The table below lists the band gaps of 11 crystals that contain sulfur, calculated with PBEsol in Quantum ESPRESSO 7.5. Structural relaxation had been done earlier, with r2SCAN. The mean atomic mass is not a result of the calculations but follows directly from the formula.

```
crystal	structure	mean atomic mass (u)	band gap (eV)
Sb2TeS2	I4/mmm	87.0	0.0
ZrHfW2S8	C2/m	74.5	0.0
Ge8Se5S3	C2/m	67.0	0.0
Zr3HfSe2S6	C2	66.9	0.2
Zn8TeSe3S4	P3m1	63.5	0.2
RbYS2	R-3m	59.6	2.2
BaTiSO2	P4/mmm	49.9	0.6
ZnS	rock salt	48.7	0.0
AlCdS2Cl	P2/m	47.8	1.2
CsCSN	Pnma	47.7	4.3
BeS	zinc blende	20.5	3.0
```

Among the 3 crystals that contain selenium, the band gap averages 0.1 eV, while the others average 1.4 eV. As a rule, though with some exceptions, the crystals with the larger band gaps have the lower mean atomic masses. Not every pair follows the pattern. For Zr3HfSe2S6 and ZnS, the band gaps are 0.2 eV and 0.0 eV, so Zr3HfSe2S6 has the larger band gap, yet the mean atomic masses are 66.9 u and 48.7 u, and the mean atomic mass of Zr3HfSe2S6 is the higher one. Measured band gaps are usually larger than those obtained with PBEsol.